The following table gives calculated values of the density, elastic constant C12, elastic constant C11 and shear modulus for 7 crystals that contain scandium. All calculations were carried out with LDA in Quantum ESPRESSO.

```
crystal  structure  density (g/cm³)  C12 (GPa)  C11 (GPa)  shear modulus (GPa)
LaSc3N       Pm-3m            5.104       73.8     109.21                32.47
ScPd2Sn    Heusler            9.409      147.6     172.77                36.36
Sc3AlN       Pm-3m            3.602       55.5     263.56                96.61
ScS      rock salt            3.863       33.9     291.38                62.85
YScN2       P4/mmm            5.365      105.9     390.22               147.54
YScAlN3       P3m1            5.113      139.5     391.13               130.02
ScAlN2      P4/mmm            4.282       71.0     507.51               185.55
```

As a tendency, the elastic constant C12 increased along with the density across the table. This did not hold for ScS and Sc3AlN. The density of ScS was higher (3.863 g/cm³ against 3.602 g/cm³), while its elastic constant C12 was lower (33.9 GPa against 55.5 GPa).

The highest density in the table was that of ScPd2Sn, 9.409 g/cm³, and the lowest was that of Sc3AlN, 3.602 g/cm³. A similar density did not mean a similar elastic constant C12. The crystals LaSc3N and YScAlN3 had a density of 5.104 g/cm³ and 5.113 g/cm³, but an elastic constant C12 of 73.8 GPa and 139.5 GPa.